**Crystals of space group I-4 and their calculated elastic constant C12, transverse speed of sound and longitudinal speed of sound**

This table holds calculated values of the elastic constant C12, transverse speed of sound and longitudinal speed of sound for 7 crystals of space group I-4, obtained with r2SCAN in VASP.

| crystal | C12 (GPa) | transverse speed of sound (km/s) | longitudinal speed of sound (km/s) |
|---|---|---|---|
| Ga4SeC2S | 72.11 | 3.59 | 6.17 |
| MgHgSn2As4 | 44.01 | 2.11 | 3.95 |
| AlCd2CuSe4 | 52.49 | 2.03 | 4.13 |
| CdCuAgSiSe4 | 54.77 | 1.91 | 4.02 |
| AlCuHg2Se4 | 51.57 | 1.77 | 3.62 |
| MgHgPb2As4 | 40.50 | 1.76 | 3.38 |
| In2CdTe4 | 18.50 | 1.59 | 2.82 |

The elastic constant C12 is highest for Ga4SeC2S, at 72.11 GPa, and lowest for In2CdTe4, at 18.50 GPa. In most cases, a crystal with a higher longitudinal speed of sound also has a higher elastic constant C12. An exception is MgHgSn2As4: its longitudinal speed of sound of 3.95 km/s is higher than that of AlCuHg2Se4 (3.62 km/s), while its elastic constant C12 of 44.01 GPa is lower than that of AlCuHg2Se4 (51.57 GPa). Some of these crystals exist only on paper, and calculations of this kind do not show which of them can be made.